# Overview of mean nearest-neighbour distance and Fermi velocity in crystals of three elements

We ran r2SCAN calculations in VASP for 8 crystals of three elements, and the table shows the resulting mean nearest-neighbour distance and Fermi velocity. Mean atomic masses are taken from the formulas and are not part of the calculated output.

| crystal | structure | mean atomic mass (u) | mean nearest-neighbour distance (Å) | mean Fermi velocity (×10⁵ m/s) |
|---|---|---|---|---|
| Lu2NiIr | Heusler | 150.2 | 2.872 | 6.620 |
| CuRh2Sn | Heusler | 97.0 | 2.668 | 5.416 |
| Cu2AgSb | F-43m | 89.2 | 2.784 | 6.490 |
| GaAgSi | half-Heusler | 68.6 | 2.617 | 9.376 |
| TiTaN2 | Imm2 | 64.2 | 2.165 | 2.452 |
| LiMg2Pd | Heusler | 40.5 | 2.786 | 8.874 |
| MgGeP2 | R-3m | 39.7 | 2.565 | 5.680 |
| Ti2CN | P-6m2 | 30.4 | 2.049 | 4.593 |

There is a general trend in the table for the mean atomic mass to be higher where the mean nearest-neighbour distance is larger. One exception is LiMg2Pd. Its mean nearest-neighbour distance is larger than that of CuRh2Sn (2.786 Å against 2.668 Å), yet its mean atomic mass is lower (40.5 u against 97.0 u). Among the crystals in the table, Lu2NiIr has the largest mean nearest-neighbour distance at 2.872 Å, and Ti2CN has the smallest at 2.049 Å. Similar mean nearest-neighbour distance does not guarantee similar mean atomic mass: Cu2AgSb has 2.784 Å and 89.2 u, while LiMg2Pd has 2.786 Å and 40.5 u.